Listed below are the density and mean nearest-neighbour distance of 10 crystals of space group Fm-3m. The values were calculated with SIESTA 5.4.2 at the PBE level. The mean atomic mass is not a calculated result but follows directly from the chemical formula. Volumes obtained with PBE are usually slightly larger than measured ones, so that densities come out slightly too low.

```
crystal     mean atomic mass (u)  density (g/cm³)  mean nearest-neighbour distance (Å)
BaCa3                         64              2.4                               3.8684
Cs2ScInBr6                    91              3.9                               2.9840
Li3Bi                         57              5.0                               2.9234
Li3Pb                         57              5.0                               2.9108
TaMo3                        117             11.9                               2.7702
Zn7Mo                         69              8.1                               2.7203
Sc6InSnC2                     53              4.7                               2.4630
Ba2TiNbO6                     51              6.2                               2.2059
Ba2TiRuO6                     52              6.6                               2.1724
Sr2MgWO6                      48              6.2                               2.1247
```

The largest mean nearest-neighbour distance is found for BaCa3 (3.8684 Å), the smallest for Sr2MgWO6 (2.1247 Å). A broad positive correlation between mean atomic mass and mean nearest-neighbour distance is observed, with a higher mean atomic mass mostly going together with a larger mean nearest-neighbour distance. An exception is provided by TaMo3 and BaCa3: TaMo3 has the higher mean atomic mass (117 u against 64 u), yet its mean nearest-neighbour distance is smaller (2.7702 Å against 3.8684 Å).